Computed distance to the site's neighbours and change in volume per atom of point defects in crystals that contain niobium

For 9 point defects in crystals that contain niobium, the table gives the distance to the site's neighbours and change in volume per atom. These values come from calculations with PBEsol, carried out in VASP 6.6.1.

```json
[
  {"crystal": "TaNbN", "crystal structure": "Cm", "defect": "16.7% C", "mean distance to neighbours (Å)": 2.15, "change in volume (%)": 0.7},
  {"crystal": "Nb3CN2", "crystal structure": "I4/mmm", "defect": "3.7% Ta", "mean distance to neighbours (Å)": 2.17, "change in volume (%)": 0.1},
  {"crystal": "NbNO", "crystal structure": "P2_1/c", "defect": "12.5% P", "mean distance to neighbours (Å)": 2.22, "change in volume (%)": 2.6},
  {"crystal": "TaNb4N5", "crystal structure": "Amm2", "defect": "25% Zr", "mean distance to neighbours (Å)": 2.28, "change in volume (%)": 2.4},
  {"crystal": "Nb6C5", "crystal structure": "C2/m", "defect": "20% O", "mean distance to neighbours (Å)": 2.28, "change in volume (%)": -0.6},
  {"crystal": "TaNb3P4", "crystal structure": "Cm", "defect": "16.7% Mo", "mean distance to neighbours (Å)": 2.49, "change in volume (%)": -1.3},
  {"crystal": "TiNbSi4", "crystal structure": "Pmma", "defect": "6.25% Ga", "mean distance to neighbours (Å)": 2.74, "change in volume (%)": 0.5},
  {"crystal": "Nb3Al2Mo3", "crystal structure": "Pmm2", "defect": "25% Ge", "mean distance to neighbours (Å)": 2.81, "change in volume (%)": -0.4},
  {"crystal": "Nb3Ge", "crystal structure": "Pm-3n", "defect": "25% Sb", "mean distance to neighbours (Å)": 2.93, "change in volume (%)": 2.1}
]
```

The distance to the site's neighbours and the change in volume per atom do not appear to be connected in any evident way here. No crystal in the table exceeds NbNO with 12.5% P in change in volume per atom, which reaches 2.6 % there, and none falls below TaNb3P4 with 16.7% Mo, at -1.3 %. The 4 crystals that contain nitrogen have a mean change in volume per atom of 1.4 %, the others one of 0.1 %.